### Crystals that contain oxygen compared by minimum direct gaps

We calculated the minimum direct gaps of 11 crystals that contain oxygen with LDA+U in SIESTA, and the table summarizes the results. Before these calculations, the structures were relaxed with a different method, r2SCAN. Keep in mind that the mean atomic mass is taken from the formula and is not an outcome of the calculations.

```json
[
  {"crystal": "BaTiAl2O6 (R32)", "mean atomic mass (u)": 33.52, "minimum direct gap (eV)": 1.7},
  {"crystal": "SnPbO3 (cubic perovskite)", "mean atomic mass (u)": 74.78, "minimum direct gap (eV)": 2.0},
  {"crystal": "TiSi2GeO8 (P-1)", "mean atomic mass (u)": 25.39, "minimum direct gap (eV)": 1.9},
  {"crystal": "Ba2SrSn3O9 (P4/mmm)", "mean atomic mass (u)": 57.49, "minimum direct gap (eV)": 1.1},
  {"crystal": "TiMnO3 (R3c)", "mean atomic mass (u)": 30.16, "minimum direct gap (eV)": 2.2},
  {"crystal": "NbVBi2O8 (I-4m2)", "mean atomic mass (u)": 57.48, "minimum direct gap (eV)": 2.9},
  {"crystal": "PbTiO3 (cubic perovskite)", "mean atomic mass (u)": 60.61, "minimum direct gap (eV)": 1.9},
  {"crystal": "BaCaTi2O6 (P4/mmm)", "mean atomic mass (u)": 36.91, "minimum direct gap (eV)": 2.3},
  {"crystal": "Si2GeSnO8 (P-1)", "mean atomic mass (u)": 31.29, "minimum direct gap (eV)": 2.4},
  {"crystal": "Ba2SrHf3O9 (P4/mmm)", "mean atomic mass (u)": 69.45, "minimum direct gap (eV)": 3.7},
  {"crystal": "BaTiO3 (I4/m)", "mean atomic mass (u)": 46.64, "minimum direct gap (eV)": 2.7}
]
```

Sorting the table by minimum direct gap does not bring the mean atomic mass into any recognizable order. Of all the crystals listed, Ba2SrHf3O9 has the largest minimum direct gap, at 3.7 eV. The smallest value belongs to Ba2SrSn3O9, at 1.1 eV.